# Table of effective electron mass and volume per atom for crystals of four elements

Effective electron mass and volume per atom were calculated for 9 crystals of four elements with r2SCAN in VASP 6.6.1 and are collected below. Mean atomic mass: taken from the formula, not computed.

```
crystal      structure  electron mass (mₑ)  mean atomic mass (u)  volume per atom (Å³)
Bi4Se4IBr3          Pm                0.35                   127                  32.7
Al5GaIn2As8       Imm2                0.14                    65                  24.2
Cs2CdSe2O6        R-3m                0.65                    57                  18.8
Sr2ZrHfO6        Fm-3m                0.50                    54                  14.1
Sr2ZrHfO6       P4/mmm                0.52                    54                  14.1
Ba2HfTiO6         Amm2                2.89                    60                  13.8
Sr2ZrHfO6         I4/m                0.66                    54                  13.8
Sc2AlIn2N5        R-3m                0.48                    42                  11.3
LaScAl2O6        Fm-3m                0.79                    33                  10.2
```

Bi4Se4IBr3 has the largest volume per atom in the table, 32.7 Å³. LaScAl2O6 has the smallest, 10.2 Å³. In most rows a larger volume per atom goes with a higher mean atomic mass. Sr2ZrHfO6 (Fm-3m) vs Ba2HfTiO6: the volume per atom of Sr2ZrHfO6 (Fm-3m) is larger (14.1 Å³ vs 13.8 Å³), its mean atomic mass lower (54 u vs 60 u). Contrary to the trend. Averaged over the 6 crystals that contain oxygen, the volume per atom is 14.1 Å³. Over the rest it is 22.7 Å³.